Using PBEsol in VASP, I worked out the Young's modulus, heat capacity at 300 K and density for 12 crystals that contain calcium, and these calculated values make up the table below. Calculations of this kind do not show whether all of these crystals can actually be made, and some of them exist only on paper.

```
crystal       structure  Young's modulus (GPa)  isobaric heat capacity at 300 K (J/(K·mol of atoms))  density (g/cm³)
CaNi2P2          I4/mmm                    203                                                  23.0              5.3
Sr2CaSbN         P4/mmm                    103                                                  23.7              4.6
Ca6AsP2I3          C2/m                     56                                                  24.3              3.6
Ca3MgGe2          Pn-3m                     50                                                  24.3              2.8
Ca2Pb      antifluorite                     50                                                  24.6              4.5
CaPd2P2            Fmmm                    140                                                  23.9              6.4
CaPb3S4           Pm-3m                     84                                                  24.7              6.6
SrCaTe2          P4/mmm                     58                                                  24.8              4.7
Sr3Ca        Cu3Au type                     17                                                  26.0              2.6
Ca2TeSe          P4/mmm                     72                                                  24.6              4.2
CaLa3        Cu3Au type                     38                                                  25.8              5.4
SrCaPd4P4          Cmmm                    143                                                  24.1              6.7
```

In most cases a higher heat capacity at 300 K goes with a lower Young's modulus. CaPb3S4 and Ca3MgGe2 are a case where the tendency fails, since CaPb3S4 has the higher heat capacity at 300 K (24.7 J/(K·mol of atoms) compared with 24.3 J/(K·mol of atoms)) but a Young's modulus that is higher (84 GPa compared with 50 GPa).